Calculations with LDA in GPAW gave the change in volume per atom and distance to the site's neighbours of 15 point defects in crystals that contain selenium shown in the table.

```
crystal,crystal structure,defect,change in volume (%),mean distance to neighbours (Å)
Bi2SeO2,I4/mmm,20% Te,1.923,3.5196
PbSe,rock salt,12.5% I,3.822,3.1864
NbWSe2S2,P3m1,25% Bi,2.864,3.0460
ZrTiSe4,P2/m,"25% Bi, −1.5% biaxial strain in the (100) plane",6.700,2.9559
InSbTe2Se,R3m,25% Bi,1.393,2.9352
Pb3TeSeS,P3m1,"Bi-doped, cell of 24 atoms",-0.290,2.9137
MoSe2,P6_3/mmc,25% Ca,5.147,2.8440
ZrSe2,CdI2 type,"25% In, +1% biaxial strain in the (0001) plane",-1.538,2.7352
HfSe2,CdI2 type,"Cl-doped, cell of 27 atoms",-1.045,2.6421
Mo4Se3S5,P3m1,20% As,-0.477,2.5785
GaCuSe2,I-42d,"Cd-doped, cell of 32 atoms",0.970,2.5582
W2TeSe3,P3m1,16.7% Cl,-0.841,2.5553
PdSe2,Pa-3,12.5% Cu,-0.826,2.5116
Mo2SeS3,P2_1/m,16.7% P,-2.302,2.3943
AlCuSe2,I-42d,"Be-doped, cell of 32 atoms",-1.802,2.2277
```

- Crystals with a larger distance to the site's neighbours tend to have a larger change in volume per atom.
- Bi2SeO2 with 20% Te and ZrTiSe4 with 25% Bi do not follow this tendency. The distance to the site's neighbours of Bi2SeO2 with 20% Te is larger (3.5196 Å vs. 2.9559 Å), yet its change in volume per atom is smaller than that of ZrTiSe4 with 25% Bi (1.923 % vs. 6.700 %).
- Similar distance to the site's neighbours does not imply similar change in volume per atom: ZrTiSe4 with 25% Bi has 2.9559 Å and 6.700 %, InSbTe2Se with 25% Bi has 2.9352 Å and 1.393 %.